Calculated shear modulus, elastic constant C44 and elastic constant C12 for crystals that contain gold

This table gives calculated shear modulus, elastic constant C44 and elastic constant C12 for 16 crystals that contain gold. All values come from MACE-MPA-0 calculations that we run in MACE.

| crystal | structure | shear modulus (GPa) | C44 (GPa) | C12 (GPa) |
|---|---|---|---|---|
| Fe3Au | Cu3Au type | 60 | 90.9 | 142 |
| Hf2CoAuSn2 | R3m | 53 | 58.3 | 102 |
| NiAu3 | Cu3Au type | 34 | 46.6 | 124 |
| V8Au | I4/mmm | 50 | 45.0 | 129 |
| In2Ni2Au | P3m1 | 38 | 37.2 | 91 |
| LaTi2AuO6 | P4/mmm | 58 | 35.8 | 114 |
| Zn3Au | P-6m2 | 22 | 30.1 | 61 |
| Mg2ZnAu3 | R-3m | 27 | 20.7 | 73 |
| Li4GaAu2Pb | R3m | 21 | 20.0 | 32 |
| Zn3Au | Cu3Au type | 20 | 18.1 | 78 |
| Ca3Au8 | Im-3m | 10 | 16.7 | 39 |
| In7Au4Sn | P-43m | 17 | 15.8 | 42 |
| K3AuO | Pm-3m | 11 | 9.0 | 8 |
| TlAuP2 | R3m | 10 | 7.0 | 52 |
| AuRhBi4 | I422 | 10 | 5.9 | 59 |
| Cu3AuO2 | R-3m | 5 | 2.0 | 82 |

At 60 GPa, the shear modulus of Fe3Au is the highest shear modulus in the table. The lowest shear modulus belongs to Cu3AuO2, with 5 GPa. Most crystals follow one pattern here: the higher the elastic constant C44, the higher the shear modulus. The trend breaks for NiAu3 and LaTi2AuO6. Although the elastic constant C44 of NiAu3 is higher (46.6 GPa, compared with 35.8 GPa for LaTi2AuO6), the shear modulus of NiAu3 is lower (34 GPa, compared with 58 GPa). Ca3Au8 and K3AuO also break the trend. The elastic constant C44 of Ca3Au8 is higher (16.7 GPa versus 9.0 GPa), yet Ca3Au8 has a lower shear modulus, 10 GPa against 11 GPa.